Crystals of three elements: computed effective electron mass and density

This table lists the effective electron mass and density of 7 crystals of three elements. All values were calculated with optB88-vdW in CP2K 2026.2.

| crystal | structure | electron mass (mₑ) | density (g/cm³) |
|---|---|---|---|
| ZrPtS4 | P3m1 | 0.6 | 5.3 |
| SrTiO3 | cubic perovskite | 0.6 | 5.0 |
| CsCdF3 | cubic perovskite | 0.4 | 5.4 |
| ScAlN2 | R-3m | 0.4 | 4.2 |
| Sn2PF | Pmn2_1 | 0.3 | 4.7 |
| Al2CdS4 | spinel | 0.2 | 3.5 |
| PbBi2Te4 | R-3m | 0.1 | 7.3 |

Sort the crystals by the effective electron mass, and the density shows no clear pattern. The density spans a range from 3.5 g/cm³ for Al2CdS4 to 7.3 g/cm³ for PbBi2Te4.